For each of 7 sheets that contain magnesium, the table shows the ionisation energy and minimum direct gap. These are calculated values (PBE, GPAW 26.7.0). The structures come from an earlier relaxation with PBEsol.

```
crystal   ionisation energy (eV)  minimum direct gap (eV)
CaMgCl4                     8.17                     5.60
MgZnCl4                     7.82                     4.96
MgZnBr4                     7.16                     3.94
MgCdBr4                     7.19                     3.77
MgHgBr4                     6.87                     2.35
MgSc2Se4                    5.67                     1.84
MgBi2Se4                    4.88                     1.51
```

The minimum direct gap is largest for CaMgCl4 (5.60 eV) and smallest for MgBi2Se4 (1.51 eV). There is a clear tendency here. Where the ionisation energy is higher, the minimum direct gap is usually larger too. Compare MgCdBr4 and MgZnBr4. The ionisation energy is 7.19 eV for MgCdBr4 and 7.16 eV for MgZnBr4, so MgCdBr4 has the higher ionisation energy. Still, its minimum direct gap of 3.77 eV is smaller than the 3.94 eV of MgZnBr4.